Table of band gaps: crystals that contain oxygen

For this table we calculated the band gaps of 8 crystals that contain oxygen, using HSE06 as implemented in the unnamed code. Before these calculations, the crystal structures had been relaxed with r2SCAN. The mean atomic mass is not a calculated result. It follows directly from the formula.

```
crystal,structure,band gap (eV),mean atomic mass (u)
YAuO2,P6_3/mmc,3.65,79.47
Ba2CaHf3O9,P-3m1,5.21,66.28
LaTa3O9,Pnma,4.33,63.52
La2MgTiO6,R-3,4.97,44.60
Sr2Cu3O5,Cmmm,0.00,44.59
FeSbO4,I-4m2,4.04,40.27
Li5In3O4,P2,0.00,36.93
Al2O3,R3m,6.04,20.39
```

With a mean atomic mass of 44.60 u for La2MgTiO6 and 44.59 u for Sr2Cu3O5, the two are almost equal in mean atomic mass. Their band gap values, 4.97 eV and 0.00 eV, are not. If you compare mean atomic mass with band gap row by row, no consistent trend shows up.